Below are 14 crystals that contain calcium. Their band gaps were computed at the HSE06@PBE level with GPAW 26.7.0. Before these calculations, all structures had been relaxed with r2SCAN. The calculations do not produce the mean atomic mass. That value is fixed by the composition of each crystal.

```
crystal             mean atomic mass (u)  band gap (eV)
CaH2 (Pnma)                           14            4.2
CaC2 (I4/mmm)                         21            2.6
Ca2SiO4 (P-3m1)                       25            6.0
Ca3ZnO4 (P-6m2)                       31            3.6
CaMoO4 (I4_1/a)                       33            5.3
CaZnO2 (I4_1/amd)                     34            4.1
CaMg5W2O12 (P-1)                      36            4.6
CaHfAl2O6 (I-42m)                     37            5.0
SrCaZrHfO6 (F-43m)                    49            5.4
CaZr2PbO6 (P4/mmm)                    53            4.3
BaCaHf2O6 (Amm2)                      63            5.6
Ca2TeSe (R3m)                         72            3.2
Ca4I5Br3 (Cm)                         86            4.8
CaMg2Bi2 (P-3m1)                     101            1.1
```

For Ca2SiO4 the band gap is 6.0 eV, the largest value in the table. For CaMg2Bi2 it is 1.1 eV, the smallest value. We look for a trend between the band gap and the mean atomic mass. This table shows none. The mean band gap depends on the group. It is 4.9 eV for the 9 crystals that contain oxygen. It is 3.2 eV for those that do not.